**Reading a table of energy above the bulk and mean nearest-neighbour distance for single layers that contain sulfur**

We calculated the energy above the bulk and mean nearest-neighbour distance of 9 single layers that contain sulfur with SevenNet-0+D3(BJ), running the calculations in SevenNet. The table gathers the results.

```
crystal    energy above the bulk (J/m²)  mean nearest-neighbour distance (Å)
Sn3Se4S2                           0.31                                2.651
Sn2SeS3                            0.29                                2.600
Hf2SnS6                            0.37                                2.550
ZrHf2S6                            0.42                                2.547
HfS2                               0.42                                2.544
PtSnSe2S2                          0.43                                2.482
Zr2PtSnS8                          0.45                                2.479
WS2                                0.52                                2.412
PtS2                               0.72                                2.395
```

Scanning the energy above the bulk column, you will find the largest value for PtS2, at 0.72 J/m², and the smallest for Sn2SeS3, at 0.29 J/m². As a rough rule, crystals with a higher energy above the bulk tend to have a smaller mean nearest-neighbour distance. Not every pair follows this rule. Sn3Se4S2 has a higher energy above the bulk than Sn2SeS3 (0.31 J/m² against 0.29 J/m²), yet its mean nearest-neighbour distance is larger: 2.651 Å against 2.600 Å. The 5 crystals that contain tin have a mean energy above the bulk of 0.37 J/m². For the others the mean is 0.52 J/m².